Computed density of states near the Fermi level and minimum optical phonon frequency of selected crystals that contain oxygen

Listed here are 15 crystals that contain oxygen with their density of states near the Fermi level and minimum optical phonon frequency. The values were calculated with r2SCAN, using VASP.

| crystal | DOS within 0.2 eV of the Fermi level (states/eV per atom) | min. optical phonon at Γ (cm⁻¹) |
|---|---|---|
| MgPdO2 (R-3m) | 1.27 | -190.7 |
| AlWO4 (Cmmm) | 0.16 | 157.1 |
| Ba2TaRuO6 (Fm-3m) | 0.34 | 123.3 |
| IrO2 (rutile) | 0.49 | 173.0 |
| Ba2CoMoO6 (Fm-3m) | 0.47 | -295.9 |
| Sr2Ti2Sb2OF2 (I4/mmm) | 0.41 | 77.8 |
| Sr2MoO4 (I4/mmm) | 0.34 | 106.9 |
| BaMoO3 (cubic perovskite) | 0.38 | 145.1 |
| Ba2IrO4 (I4/mmm) | 0.51 | 95.7 |
| BaWO3 (cubic perovskite) | 0.34 | 127.7 |
| ReO3 (ReO3 type) | 0.21 | 341.6 |
| MoO2 (rutile) | 0.21 | 160.4 |
| BaPbSO6 (F-43m) | 1.30 | -32.0 |
| MoPbO3 (cubic perovskite) | 0.41 | 32.2 |
| CoPtO2 (R-3m) | 0.13 | 162.8 |

Crystals with a higher minimum optical phonon frequency tend to have a lower density of states near the Fermi level, although the relation is not strict. The tendency does not hold for IrO2 and Ba2TaRuO6. With a minimum optical phonon frequency of 173.0 cm⁻¹, IrO2 exceeds Ba2TaRuO6 (123.3 cm⁻¹), while its density of states near the Fermi level of 0.49 states/eV per atom is higher than the 0.34 states/eV per atom of Ba2TaRuO6. The minimum optical phonon frequency ranges from -295.9 cm⁻¹ for Ba2CoMoO6 to 341.6 cm⁻¹ for ReO3.

The phonon frequencies are tabulated with imaginary values shown as negative. A structure with a negative entry is not stable in this form.